For 13 films that contain bismuth, the density of states near the Fermi level, surface energy and work function were calculated with PBE, using VASP. The results are given in the table below.

<table>
<tr><th>crystal</th><th>crystal structure</th><th>film</th><th>DOS within 0.2 eV of the Fermi level (states/eV per atom)</th><th>surface energy (J/m²)</th><th>work function (eV)</th></tr>
<tr><td>AlWBi(100)</td><td>I4mm</td><td>8.8 Å</td><td>0.6</td><td>1.46</td><td>3.90</td></tr>
<tr><td>HfPdBi(110)</td><td>I4mm</td><td>7.2 Å</td><td>1.0</td><td>0.99</td><td>3.90</td></tr>
<tr><td>MgZr2TiBi2(100)</td><td>Immm</td><td>6.3 Å</td><td>1.0</td><td>0.94</td><td>3.76</td></tr>
<tr><td>GaNi2Bi(100)</td><td>Pmn2_1</td><td>6.1 Å</td><td>0.7</td><td>0.93</td><td>4.41</td></tr>
<tr><td>RuBiO3(11-20)</td><td>R3c</td><td>8.7 Å</td><td>0.7</td><td>0.81</td><td>4.59</td></tr>
<tr><td>Mn2BiSb(11-20)</td><td>P-6m2</td><td>8.4 Å</td><td>0.6</td><td>0.79</td><td>4.24</td></tr>
<tr><td>PdBi(10-10)</td><td>NiAs type</td><td>11.2 Å</td><td>0.7</td><td>0.64</td><td>4.20</td></tr>
<tr><td>CaAg4Bi2(10-10)</td><td>R-3m</td><td>5.6 Å</td><td>0.4</td><td>0.53</td><td>4.11</td></tr>
<tr><td>YBi(001)</td><td>rock salt</td><td>9.5 Å</td><td>0.1</td><td>0.48</td><td>3.79</td></tr>
<tr><td>LuBi(001)</td><td>rock salt</td><td>15.5 Å</td><td>0.1</td><td>0.48</td><td>3.98</td></tr>
<tr><td>NaBi(110)</td><td>P4/mmm</td><td>7.3 Å</td><td>0.9</td><td>0.39</td><td>3.78</td></tr>
<tr><td>InBi(100)</td><td>P4/nmm</td><td>9.9 Å</td><td>0.4</td><td>0.37</td><td>3.95</td></tr>
<tr><td>AuBi2(111)</td><td>fluorite</td><td>4.1 Å</td><td>0.6</td><td>0.34</td><td>4.01</td></tr>
</table>

The work function ranges from 3.76 eV for MgZr2TiBi2(100) to 4.59 eV for RuBiO3(11-20). The work function and the density of states near the Fermi level show no clear relation in this table. Although the work function of MgZr2TiBi2(100) (3.76 eV) is close to that of YBi(001) (3.79 eV), their density of states near the Fermi level differs clearly: 1.0 states/eV per atom against 0.1 states/eV per atom.